**Density, mean nearest-neighbour distance and minimum direct gap computed for crystals of space group P-3m1 that contain oxygen**

The table lists the density, mean nearest-neighbour distance and minimum direct gap of 9 crystals of space group P-3m1 that contain oxygen. All values were calculated with PBE in CP2K.

| crystal | density (g/cm³) | mean nearest-neighbour distance (Å) | minimum direct gap (eV) |
|---|---|---|---|
| Ba3ZrSn2O9 | 6.5 | 2.283 | 2.20 |
| SiGeO4 | 2.4 | 1.662 | 3.47 |
| Lu2SO2 | 8.8 | 2.345 | 3.25 |
| TiSiO4 | 1.9 | 1.699 | 3.18 |
| In2O3 | 7.0 | 2.191 | 0.44 |
| TiGeO4 | 2.2 | 1.768 | 2.73 |
| TiSnO4 | 2.3 | 1.846 | 2.20 |
| NaCoO2 | 4.8 | 2.066 | 0.98 |
| YScAl2O6 | 4.2 | 1.935 | 4.16 |

In most cases, a larger mean nearest-neighbour distance goes with a higher density. TiGeO4 runs against this tendency when compared with SiGeO4. Its mean nearest-neighbour distance is larger, with 1.768 Å as opposed to 1.662 Å. Its density, however, is lower, with 2.2 g/cm³ as opposed to 2.4 g/cm³.

A mean density of 2.1 g/cm³ is found for the 3 crystals that contain titanium. The other crystals give a mean of 5.6 g/cm³. Of the crystals listed, Lu2SO2 has the highest density, at 8.8 g/cm³. The lowest density belongs to TiSiO4, at 1.9 g/cm³.

Volumes from PBE tend to exceed measured values a little. As a result, the calculated densities are slightly low.